Crystals that contain nitrogen compared by mean nearest-neighbour distance, density and net spin moment per atom

None of the values in this table are measured. The mean nearest-neighbour distance, density and net spin moment per atom of these 10 crystals that contain nitrogen come from AM05 calculations carried out in VASP.

| crystal | mean nearest-neighbour distance (Å) | density (g/cm³) | net moment per atom (μB) |
|---|---|---|---|
| Li2MnN2 (P-3m1) | 1.936 | 3.889 | 0.60 |
| MnN (wurtzite) | 1.836 | 6.003 | 0.61 |
| TiCr3N4 (Pm-3m) | 2.058 | 6.187 | 0.86 |
| MnN (rock salt) | 2.022 | 6.925 | 1.33 |
| ZrCrN2 (P-6m2) | 2.126 | 7.104 | 0.42 |
| In2Co6CN (Fm-3m) | 2.044 | 9.337 | 0.41 |
| Co3InN (Pm-3m) | 2.049 | 9.365 | 0.50 |
| TaCrCN (R3m) | 2.078 | 11.018 | 0.47 |
| TaCrN2 (P4/mmm) | 2.107 | 11.237 | 0.57 |
| CrWN2 (Imm2) | 2.059 | 12.070 | 0.24 |

In most cases, going to a crystal with a higher density brings a smaller net spin moment per atom. MnN (rock salt) and Li2MnN2 run against this: MnN (rock salt) has the higher density (6.925 g/cm³ against 3.889 g/cm³), yet its net spin moment per atom is larger (1.33 μB against 0.60 μB). TaCrN2 and ZrCrN2 likewise do not follow the tendency. With 11.237 g/cm³, TaCrN2 has the higher density (compared with 7.104 g/cm³ for ZrCrN2), but the net spin moment per atom of TaCrN2 is larger, 0.57 μB as opposed to 0.42 μB. The 3 crystals that contain manganese have a mean net spin moment per atom of 0.85 μB. For the others the mean is 0.50 μB.